Crystals that contain oxygen: shear modulus, elastic constant C12 and elastic constant C11

This table contains calculated values of the shear modulus, elastic constant C12 and elastic constant C11 for 11 crystals that contain oxygen. The calculations were made with PET-MAD-S 1.6+D3(BJ) in UPET. The mean atomic mass column follows directly from the formula, not from the calculations.

\begin{tabular}{lrrrrr}
\hline
crystal & structure & shear modulus (GPa) & mean atomic mass (u) & C12 (GPa) & C11 (GPa) \\
\hline
Ba3WO6 & R-3 & 25.5 & 69 & 70.4 & 136.2 \\
Na2TiMoO6 & R3 & 25.8 & 29 & 91.2 & 213.4 \\
VAgO3 & Fd-3m & 35.9 & 41 & 138.4 & 182.5 \\
AgNbO3 & Fd-3m & 47.9 & 50 & 90.4 & 169.5 \\
PbTiO3 & P4mm & 49.2 & 61 & 104.3 & 238.5 \\
NaLiHfMoO6 & R3 & 58.2 & 40 & 51.8 & 181.7 \\
Li2VBiO6 & R3 & 61.5 & 37 & 62.5 & 199.9 \\
Li2BiSbO6 & R3 & 88.3 & 44 & 57.5 & 236.2 \\
SrZrO3 & cubic perovskite & 95.8 & 45 & 71.5 & 341.7 \\
AlInO3 & R32 & 100.3 & 38 & 175.7 & 382.2 \\
TiO2 & Pa-3 & 117.3 & 27 & 170.6 & 463.1 \\
\hline
\end{tabular}

- Crystals with a higher elastic constant C11 tend to have a higher shear modulus as well.
- An exception is Na2TiMoO6: its elastic constant C11 is higher than that of NaLiHfMoO6 (213.4 GPa against 181.7 GPa), yet its shear modulus is lower (25.8 GPa against 58.2 GPa).
- The highest elastic constant C11 in the table is found for TiO2 (463.1 GPa), the lowest for Ba3WO6 (136.2 GPa).
- The elastic constant C11 of PbTiO3 (238.5 GPa) is close to that of Li2BiSbO6 (236.2 GPa), while the shear modulus differs markedly: 49.2 GPa against 88.3 GPa.